Computed elastic constant C12, elastic constant C13, density and Debye temperature of selected crystals of space group R3m

The following table summarises the elastic constant C12, elastic constant C13, density and Debye temperature of 7 crystals of space group R3m, each calculated with PET-OMAD-S as implemented in UPET.

```
crystal      C12 (GPa)  C13 (GPa)  density (g/cm³)  elastic Debye temperature (K)
CdHgS2           48.91      43.12             6.26                         182.10
Zn2Cd3Se2S3      45.52      41.05             5.05                         235.03
AlIn4As5         36.79      31.75             5.27                         245.93
Ti2Ta3Si2C3     126.37     151.90             9.47                         319.57
Ta3C2           129.69     174.52            14.96                         343.02
Ti3Ta2Nb2N7     149.58     243.00             9.37                         579.71
Ti3VC2N2        144.30     170.78             5.49                         857.53
```

Looking down the table, one sees that the elastic constant C13 mostly follows the density: crystals with a higher density usually have a higher elastic constant C13. A comparison of CdHgS2 with Ti3VC2N2 runs against this tendency: CdHgS2 has a higher density (6.26 g/cm³ against 5.49 g/cm³), and yet its elastic constant C13, 43.12 GPa, is lower than the 170.78 GPa of Ti3VC2N2. Ti2Ta3Si2C3 and Ti3Ta2Nb2N7 have nearly the same density (9.47 g/cm³ and 9.37 g/cm³), but their elastic constant C13 differs clearly: 151.90 GPa for Ti2Ta3Si2C3 and 243.00 GPa for Ti3Ta2Nb2N7.

It should be kept in mind that such calculations cannot tell whether every one of these crystals can actually be made. Some are known only on paper.